### Computed minimum optical phonon frequency, maximum zone-centre phonon frequency without LO shift and density for crystals of space group Cmmm

Using UPET at the PET-MAD-S 1.6 level, we obtained the minimum optical phonon frequency, maximum zone-centre phonon frequency without LO shift and density of 8 crystals of space group Cmmm, as listed below. From the formula alone, the mean atomic mass is fixed, so it is not a computed result.

\begin{tabular}{lrrrr}
\hline
crystal & mean atomic mass (u) & min. optical phonon at Γ (cm⁻¹) & max. phonon at Γ, no LO shift (cm⁻¹) & density (g/cm³) \\
\hline
WMo & 140 & 129 & 217.35 & 14.620 \\
V5Sn & 62 & 123 & 316.70 & 7.116 \\
Mo4C3 & 60 & 81 & 706.58 & 8.981 \\
InSbS2O2 & 55 & 84 & 627.72 & 5.295 \\
Mg2AlTlCl8 & 47 & -44 & 510.55 & 2.858 \\
HfSiO4 & 45 & 151 & 877.42 & 7.412 \\
ZrGeO4 & 38 & 140 & 813.61 & 5.692 \\
ZrNbSi2N4 & 37 & -453 & 629.12 & 5.727 \\
\hline
\end{tabular}

There is a clear tendency for the mean atomic mass to be lower in crystals whose maximum zone-centre phonon frequency without LO shift is higher. One departure from this trend involves Mo4C3 and Mg2AlTlCl8: although the maximum zone-centre phonon frequency without LO shift of Mo4C3 is higher (706.58 cm⁻¹ versus 510.55 cm⁻¹), its mean atomic mass, 60 u, is higher than that of Mg2AlTlCl8, 47 u. A further exception is HfSiO4 compared with ZrNbSi2N4: its maximum zone-centre phonon frequency without LO shift is higher (877.42 cm⁻¹ against 629.12 cm⁻¹), yet its mean atomic mass is higher (45 u against 37 u). Separating the 3 crystals that contain oxygen from the rest gives mean maximum zone-centre phonon frequencies without LO shift of 772.92 cm⁻¹ and 476.06 cm⁻¹, respectively. Of all entries, HfSiO4 has the highest maximum zone-centre phonon frequency without LO shift (877.42 cm⁻¹) and WMo the lowest (217.35 cm⁻¹). The table reports imaginary phonon frequencies with a negative sign. A structure showing one or more of them is unstable in its present form.